## Crystals of space group Pc: density, lattice parameter c and formation energy

Each row of the table is one of 10 crystals of space group Pc, and the columns give the density, lattice parameter c and formation energy. These numbers were not measured but calculated, with HSE06 in VASP 6.6.1.

```
crystal       density (g/cm³)   c (Å)  formation energy (eV/atom)
ZnSiSbAs                 4.93  7.0403                      −0.140
MgAs3P                   4.16  7.9148                      −0.306
AlGaAg2Te4               5.54  7.5541                      −0.452
Ga2Cu2Te3S               5.62  7.0923                      −0.464
AlGaCu2Te4               5.51  7.3810                      −0.471
InAgTeSe                 5.72  7.6410                      −0.472
CdCu2SnSe2S2             5.21  8.1148                      −0.511
Na2AlGaTe4               3.97  7.3737                      −0.765
Li2AlGaTe4               4.31  7.4306                      −0.805
HfTiSe4                  7.03  6.5054                      −1.174
```

The density spans a range from 3.97 g/cm³ for Na2AlGaTe4 up to 7.03 g/cm³ for HfTiSe4. These are the lowest and highest values in the table. It is natural to ask whether the lattice parameter c and the density are linked. For the crystals in this table, there is no clear sign that they are. The 3 crystals that contain selenium have a mean density of 5.99 g/cm³, while the rest have a mean of 4.86 g/cm³.